## Lattice parameter a and effective electron mass across crystals with the cubic perovskite structure

Table below has 8 crystals with the cubic perovskite structure. Columns: lattice parameter a and effective electron mass. All values calculated with PBEsol in GPAW.

| crystal | a (Å) | electron mass (mₑ) |
|---|---|---|
| YBO3 | 3.44 | 0.518 |
| RbMnF3 | 4.24 | 0.466 |
| RbMgF3 | 4.06 | 0.463 |
| CsSrF3 | 4.74 | 0.456 |
| KSnF3 | 4.64 | 0.378 |
| AgNbO3 | 3.94 | 0.372 |
| RbCaBr3 | 5.62 | 0.354 |
| BaHfS3 | 4.95 | 0.208 |

RbCaBr3 has the largest lattice parameter a in the table, 5.62 Å. YBO3 has the smallest, 3.44 Å. Trend: larger effective electron mass, smaller lattice parameter a. It holds for most rows, not all. Compare RbMnF3 and AgNbO3. RbMnF3 has the larger effective electron mass, 0.466 mₑ against 0.372 mₑ. But its lattice parameter a is larger, 4.24 Å against 3.94 Å.